**Elastic constant C11, minimum optical phonon frequency and elastic constant C12 for crystals that contain silver**

UPET 0.3.1 calculations with PET-OMAD-S give the elastic constant C11, minimum optical phonon frequency and elastic constant C12 listed here for 20 crystals that contain silver.

| crystal | structure | C11 (GPa) | min. optical phonon at Γ (cm⁻¹) | C12 (GPa) |
|---|---|---|---|---|
| LiAlAg2 | Heusler | 98 | 104 | 70.5 |
| Ag2SnPbTe4 | I-4 | 41 | 16 | 33.8 |
| BaScAg2Sb4 | P4mm | 81 | 45 | 50.6 |
| Ag5Pt3 | R-3m | 273 | 81 | 131.5 |
| MgAg2SnS4 | I-4 | 70 | 38 | 51.9 |
| CuAgSe | P4/nmm | 116 | 46 | 67.4 |
| LiAgCl2 | P4/mmm | 63 | 44 | 40.3 |
| LaAg3Si2 | P6/mmm | 117 | 51 | 80.5 |
| La2ZnAgSb4 | P-4m2 | 102 | 37 | 53.1 |
| MgAgBi | half-Heusler | 63 | 115 | 47.8 |
| Cu2AgIr | P3m1 | 311 | 56 | 167.8 |
| AlAg2Pt2As | P4mm | 144 | 46 | 108.9 |
| AgPtIr3 | R3m | 502 | 52 | 191.4 |
| MgAg2SnS4 | I-42m | 70 | 47 | 50.2 |
| TiAlAg2 | P4mm | 173 | 93 | 63.3 |
| AgPtMo6 | Pm-3 | 448 | 88 | 156.9 |
| Ag3Pb3AsP2 | P-6 | 92 | 50 | 61.0 |
| CuAg3 | Cu3Au type | 154 | 115 | 108.2 |
| CuAgPdSb | P3m1 | 95 | 78 | 90.3 |
| GaAgC | half-Heusler | 180 | 102 | 101.2 |

A higher elastic constant C12 is mostly found in crystals whose elastic constant C11 is higher. The trend fails for TiAlAg2 against CuAgPdSb. Elastic constant C11: 173 GPa and 95 GPa. Elastic constant C12: 63.3 GPa and 90.3 GPa. So TiAlAg2 has the higher elastic constant C11, yet its elastic constant C12 is lower. The highest elastic constant C11 belongs to AgPtIr3 (502 GPa), the lowest to Ag2SnPbTe4 (41 GPa).